### Crystals of space group I-4m2 that contain silver: calculated Drude plasma energy, lattice parameter c and elastic constant C13

Calculations with PBEsol in the unnamed code supply the Drude plasma energy, lattice parameter c and elastic constant C13 of the 9 crystals of space group I-4m2 that contain silver gathered in the following table.

\begin{tabular}{lrrr}
\hline
crystal & Drude plasma energy (eV) & c (Å) & C13 (GPa) \\
\hline
TiAgRu2 & 3.8 & 7.8334 & 180 \\
TiAl2Ag & 4.6 & 8.4541 & 82 \\
TiGa2Ag & 4.8 & 8.5986 & 81 \\
TiCu2Ag & 3.9 & 7.2372 & 137 \\
Cu2AgIr & 3.0 & 7.8006 & 171 \\
InAgAu2 & 7.5 & 8.5563 & 111 \\
TiAlAgRu & 4.3 & 8.5104 & 129 \\
CuAg2Sn & 6.6 & 7.8748 & 100 \\
AlCuAg2 & 7.9 & 8.0984 & 107 \\
\hline
\end{tabular}

- A higher Drude plasma energy is, for the most part, accompanied by a lower elastic constant C13.
- An exception appears with InAgAu2 and TiAl2Ag. Although InAgAu2 has the higher Drude plasma energy (7.5 eV against 4.6 eV), its elastic constant C13 of 111 GPa is higher than the 82 GPa of TiAl2Ag.
- With 7.9 eV, AlCuAg2 has the highest Drude plasma energy in the table, and Cu2AgIr has the lowest, at 3.0 eV.